### Crystals of three elements and their minimum direct gap and mean nearest-neighbour distance

The table below lists minimum direct gap and mean nearest-neighbour distance for 11 crystals of three elements. All values were calculated with r2SCAN+rVV10 in the unnamed plane-wave code.

<table>
<tr><th>crystal</th><th>structure</th><th>minimum direct gap (eV)</th><th>mean nearest-neighbour distance (Å)</th></tr>
<tr><td>BiVO4</td><td>P4/nbm</td><td>1.60</td><td>1.849</td></tr>
<tr><td>LuNbO4</td><td>C2/m</td><td>4.01</td><td>1.957</td></tr>
<tr><td>HfZnO3</td><td>R-3</td><td>4.87</td><td>2.028</td></tr>
<tr><td>NaMgF3</td><td>Cmcm</td><td>7.94</td><td>2.036</td></tr>
<tr><td>GaIn3N4</td><td>P3m1</td><td>0.26</td><td>2.069</td></tr>
<tr><td>Lu2Sn2O7</td><td>Fd-3m</td><td>3.47</td><td>2.090</td></tr>
<tr><td>Sc3AlN4</td><td>R-3m</td><td>1.89</td><td>2.180</td></tr>
<tr><td>ScInN2</td><td>P4/mmm</td><td>1.40</td><td>2.280</td></tr>
<tr><td>NbFeSb</td><td>half-Heusler</td><td>1.41</td><td>2.558</td></tr>
<tr><td>WMoTe4</td><td>Cmm2</td><td>1.14</td><td>2.719</td></tr>
<tr><td>SnPb4S5</td><td>I4/mmm</td><td>0.17</td><td>2.924</td></tr>
</table>

NaMgF3 comes out with the largest minimum direct gap, 7.94 eV. At the other end is SnPb4S5, with 0.17 eV. Mean nearest-neighbour distance and minimum direct gap mostly move in opposite directions. Where the mean nearest-neighbour distance is larger, the minimum direct gap is usually smaller. Compare NaMgF3 with BiVO4. NaMgF3 has the larger mean nearest-neighbour distance of the two, 2.036 Å against 1.849 Å. Its minimum direct gap is still larger, 7.94 eV against 1.60 eV. NaMgF3 and GaIn3N4 have nearly the same mean nearest-neighbour distance, 2.036 Å and 2.069 Å. Their minimum direct gap differs clearly, 7.94 eV against 0.26 eV.